Calculated mean nearest-neighbour distance, band gap and effective electron mass of crystals that contain gallium

The following table gives calculated values of mean nearest-neighbour distance, band gap and effective electron mass for 16 crystals that contain gallium. The calculations were carried out in VASP at the PBE level.

```
crystal              mean nearest-neighbour distance (Å)  band gap (eV)  electron mass (mₑ)
Al2GaBN4 (Ama2)                                    1.733          2.994                0.51
ScAlGaBN4 (Aem2)                                   1.754          2.806                1.12
Li2AlGaO4 (C222_1)                                 1.834          3.837                0.45
Al2Ga3BN6 (P3m1)                                   1.838          2.650                0.26
Zn3Al2GaIn3O12 (Cm)                                1.975          1.518                0.23
AlGaIn3N5 (Cm)                                     2.005          0.328                0.06
Y2AlGaN4 (Pmm2)                                    2.043          1.220                0.60
YGa5N6 (C2/m)                                      2.077          0.979                0.12
La3AlGa2O9 (P-3m1)                                 2.086          3.396                0.63
Y2GaInN4 (P-42m)                                   2.112          0.447                0.21
Y4GaN5 (R3m)                                       2.186          0.888                0.21
YSc2GaN4 (I-4m2)                                   2.248          0.669                0.28
Ga4As3P (P3m1)                                     2.447          0.424                0.04
GaAl3As4 (P-43m)                                   2.482          1.022                0.14
AlGa2As3 (C222_1)                                  2.484          0.684                0.04
Al8GaInAs10 (Cm)                                   2.486          1.187                0.09
```

For the 3 crystals that contain boron, the mean effective electron mass is 0.63 mₑ, and for all other crystals in the table it is 0.24 mₑ. The band gap and the effective electron mass broadly rise together: crystals whose band gap is larger usually also have a larger effective electron mass. An exception to the trend appears when Al8GaInAs10 is compared with YSc2GaN4. The band gap of Al8GaInAs10, 1.187 eV, is larger than that of YSc2GaN4, 0.669 eV, and still its effective electron mass is smaller, 0.09 mₑ against 0.28 mₑ.